Computed formation energy, density, maximum zone-centre phonon frequency without LO shift and mean nearest-neighbour distance for crystals of four elements

The following table summarizes the formation energy, density, maximum zone-centre phonon frequency without LO shift and mean nearest-neighbour distance of 9 crystals of four elements, as calculated with MACE 0.3.16 at the MACE-MPA-0 level.

```
crystal	structure	formation energy (eV/atom)	density (g/cm³)	max. phonon at Γ, no LO shift (cm⁻¹)	mean nearest-neighbour distance (Å)
ScAlSi2O7	C2	-3.159	3.4	1053.26	1.7054
InBAsP	R3m	0.132	4.8	531.85	2.1677
CsTiCuN2	P-4m2	-0.496	4.9	466.61	2.2521
Ba2ZrTiSe6	Fm-3m	-1.495	5.3	245.53	2.7621
Al7Co4CuRh2	Amm2	-0.678	6.6	351.51	2.4836
La3Zr3In2C2	P-4m2	-0.322	6.8	443.14	2.5835
ZrHf2NbO8	Pmm2	-3.344	8.2	672.07	2.0575
TaNb7C4N4	C2	-0.607	8.6	559.05	2.2421
Fe3Co3PtW	P-4m2	-0.009	12.2	218.04	2.5633
```

A tendency for the maximum zone-centre phonon frequency without LO shift to be lower in crystals whose mean nearest-neighbour distance is larger can be seen in the table. Contrary to this tendency, Ba2ZrTiSe6 has a larger mean nearest-neighbour distance than Fe3Co3PtW (2.7621 Å against 2.5633 Å), while its maximum zone-centre phonon frequency without LO shift is higher (245.53 cm⁻¹ against 218.04 cm⁻¹). The smallest mean nearest-neighbour distance is obtained for ScAlSi2O7, with 1.7054 Å, and the largest for Ba2ZrTiSe6, with 2.7621 Å.